# Computed effective electron mass and band gap for crystals that contain oxygen

What follows are the calculated effective electron mass and band gap of 10 crystals that contain oxygen. The method was PBEsol, and the program was Quantum ESPRESSO 7.5.

| crystal | electron mass (mₑ) | band gap (eV) |
|---|---|---|
| Zr3HfO8 (R-3m) | 0.82 | 3.38 |
| BaSrZrPbO6 (F-43m) | 0.38 | 2.53 |
| Ba2TaBiO6 (R-3) | 0.48 | 2.51 |
| In4Si2GeSnO14 (Cm) | 0.29 | 2.18 |
| Ba3Sc2O6 (I4/mmm) | 1.06 | 2.01 |
| HfZnGeSnO6 (R3) | 0.60 | 1.92 |
| BaSrTiSnO6 (P4/mmm) | 0.64 | 1.69 |
| Li3BiO4 (I-42m) | 0.47 | 1.40 |
| ZrSnO3 (P4mm) | 0.33 | 1.28 |
| NaAuRe2O8 (I-4) | 0.71 | 1.20 |

Sorting the crystals by band gap does not sort them by effective electron mass in any recognisable way. The band gap spans a range from 1.20 eV for NaAuRe2O8 to 3.38 eV for Zr3HfO8.